For 16 point defects in crystals that contain indium I calculated the outward shift of the neighbours, defect formation energy and maximum gap near the Fermi level with PBEsol, using VASP. The results are in the table.

```
crystal	crystal structure	defect	mean outward shift of neighbours (Å)	defect formation energy (eV)	max. gap near the Fermi level (eV)
Ga2In2AsP3	R3m	In-on-Ga antisite (next to 1 As and 3 P), cell of 32 atoms	0.116	0.228	0.218
AlInHgTe4	I-4	Te-on-In antisite, cell of 35 atoms	0.204	2.208	0.518
Y2Sc2InN5	C2/m	N vacancy (next to 2 Sc and 4 Y), cell of 29 atoms	0.076	3.823	0.774
Sc3GaIn4N8	P3m1	In-on-Sc antisite (site 2 of 3), cell of 48 atoms	0.072	3.685	0.802
Ga2In4Se5S	–	Se vacancy (site 4 of 5), sheet, cell of 35 atoms	-0.260	1.979	0.884
GaIn3Cd2O8	R-3m	Ga-on-In antisite, cell of 28 atoms	-0.130	-0.575	0.939
Sc4InN5	C2/m	Sc vacancy (site 2 of 2), cell of 29 atoms	0.151	9.405	1.048
GaIn3O6	R3	In vacancy (site 2 of 3), cell of 39 atoms	0.168	8.623	1.094
GaInN2	P3m1	N vacancy (next to 1 Ga and 3 In), +1% biaxial strain in the (0001) plane, cell of 35 atoms	-0.075	1.644	1.127
ScAlInN3	P3m1	Sc-on-Al antisite, −1.5% biaxial strain in the (0001) plane, cell of 24 atoms	0.072	-1.133	1.230
AlGaIn2O6	Cm	O vacancy (next to 2 Al and 1 In), cell of 29 atoms	-0.008	3.585	1.304
MgGaInO4	R3m	In-on-Ga antisite, cell of 28 atoms	0.127	1.432	1.963
Ga5InN6	Cm	N vacancy (site 1 of 6), cell of 35 atoms	-0.084	2.289	1.967
LiInO2	I4_1/amd	Li-on-In antisite, +1.2% biaxial strain in the (001) plane, cell of 32 atoms	-0.001	3.130	2.029
CsInO2	P6_3/mmc	In vacancy, cell of 31 atoms	0.293	8.192	2.086
Al2GaInO6	R3	In vacancy, cell of 39 atoms	0.105	7.957	2.960
```

Set side by side, the defect formation energies and maximum gaps near the Fermi level of these crystals show no clear pattern. Defect energies are for neutral defects, with atoms exchanged with the pure elements.